**Crystals of space group Pmma: formation energy and volume per atom**

For 11 crystals of space group Pmma, the table gives formation energy and volume per atom as calculated with SevenNet-l3i5 in SevenNet. The mean atomic mass is not a result of the calculations but follows directly from the formula.

| crystal | mean atomic mass (u) | formation energy (eV/atom) | volume per atom (Å³) |
|---|---|---|---|
| WGe | 128 | 0.29 | 15.308 |
| NbCd | 103 | 0.22 | 19.118 |
| NiCuSn2 | 90 | −0.13 | 18.160 |
| Ni2CuGe2 | 65 | −0.24 | 13.220 |
| YScAl4 | 40 | −0.53 | 19.321 |
| TiPd | 77 | −0.57 | 15.804 |
| Sr6GeSnO2 | 75 | −1.47 | 27.079 |
| CaPbO2 | 70 | −1.90 | 16.651 |
| SiGeO4 | 27 | −2.13 | 19.142 |
| TaNbO4F2 | 47 | −2.76 | 15.718 |
| TiSiO4 | 23 | −2.89 | 20.858 |

The formation energy is highest for WGe (0.29 eV/atom) and lowest for TiSiO4 (−2.89 eV/atom). In most cases, the mean atomic mass is higher where the formation energy is higher. Compare YScAl4 with CaPbO2: YScAl4 has the higher formation energy, −0.53 eV/atom against −1.90 eV/atom, and still its mean atomic mass (40 u) is lower than that of CaPbO2 (70 u).